This table covers 9 crystals that contain indium. Their mean nearest-neighbour distance, shear modulus, elastic constant C12 and density come from PET-OMat-S calculations run in UPET.

| crystal | structure | mean nearest-neighbour distance (Å) | shear modulus (GPa) | C12 (GPa) | density (g/cm³) |
|---|---|---|---|---|---|
| AlInB4N6 | P3m1 | 1.63 | 176 | 119.60 | 4.6 |
| InFe2Co | P4/mmm | 2.63 | 53 | 138.99 | 8.7 |
| Al3In2As3P2 | R3m | 2.46 | 35 | 39.98 | 4.0 |
| Ga2In5As3P4 | R3m | 2.55 | 30 | 35.42 | 4.8 |
| AlIn6As3P4 | R3m | 2.56 | 30 | 35.95 | 4.7 |
| GaIn3Sb2As2 | R3m | 2.69 | 22 | 28.73 | 5.3 |
| LiInS2 | I-42d | 2.47 | 17 | 27.26 | 3.3 |
| In2CuAu | P-3m1 | 2.70 | 14 | 67.20 | 9.6 |
| VInO3 | R-3 | 1.79 | 10 | 6.55 | 2.8 |

- The elastic constant C12 ranges from 6.55 GPa for VInO3 to 138.99 GPa for InFe2Co.
- Where the elastic constant C12 is higher, the shear modulus is usually higher too.
- Compare In2CuAu with Ga2In5As3P4: the elastic constant C12 is 67.20 GPa against 35.42 GPa, while the shear modulus is 14 GPa against 30 GPa, so In2CuAu has the lower shear modulus despite the higher elastic constant C12.